For 8 crystals of space group F-43m that contain sulfur, the minimum direct gap, volume per atom and density were calculated with r2SCAN in the unnamed code, and the results are collected in the table.

| crystal | minimum direct gap (eV) | volume per atom (Å³) | density (g/cm³) |
|---|---|---|---|
| ReTeS | 0.78 | 21.697 | 8.8 |
| PtTeS | 0.98 | 25.180 | 7.8 |
| HgSO4 | 2.49 | 24.982 | 3.3 |
| ZnSO4 | 5.27 | 19.692 | 2.3 |
| CsLiMoS4 | 1.97 | 40.349 | 2.1 |
| CsInMoS4 | 1.32 | 54.737 | 2.0 |
| BeSO4 | 6.77 | 14.750 | 2.0 |
| CaSO4 | 5.72 | 25.422 | 1.5 |

There is a tendency for the minimum direct gap to be smaller where the density is higher. The trend does not hold everywhere. Compared with CsInMoS4, ZnSO4 has a higher density (2.3 g/cm³ against 2.0 g/cm³), but its minimum direct gap is larger (5.27 eV against 1.32 eV). The largest minimum direct gap in the table belongs to BeSO4 (6.77 eV), the smallest to ReTeS (0.78 eV).